### Results for crystals that contain barium: minimum direct gaps

The table lists the minimum direct gaps of 15 crystals that contain barium, which we calculate with G0W0@PBEsol in VASP 6.6.1. Before these calculations, we relax the crystal structures with PBEsol. We take the mean atomic mass directly from the formula, not from the calculations.

```
crystal       structure  mean atomic mass (u)  minimum direct gap (eV)
BaF2           fluorite                    58                      9.8
BaIBr      half-Heusler                   115                      6.0
BaSrHf2O6           R3m                    68                      5.3
Ba2ZrO4          I4/mmm                    61                      4.9
BaSrZr2O6           R3m                    50                      4.9
BaHf2PbO6          Pmm2                    80                      4.7
Ba2ZnWO6          Fm-3m                    62                      4.5
K2BaS2            P-3m1                    56                      4.4
BaTiO3             Amm2                    47                      4.1
Ba2ZnMoO6         Fm-3m                    53                      3.7
BaSrTi2O6           R3m                    42                      3.7
BaS           rock salt                    85                      3.5
BaSe          rock salt                   108                      3.3
BaTe          rock salt                   132                      2.8
BaSe2            I4/mmm                    98                      2.3
```

Comparing the minimum direct gap with the mean atomic mass, we see no consistent pattern. Along the series BaS 3.5 eV, BaSe 3.3 eV, BaTe 2.8 eV, where only one element moves down its group, the minimum direct gap falls at each step.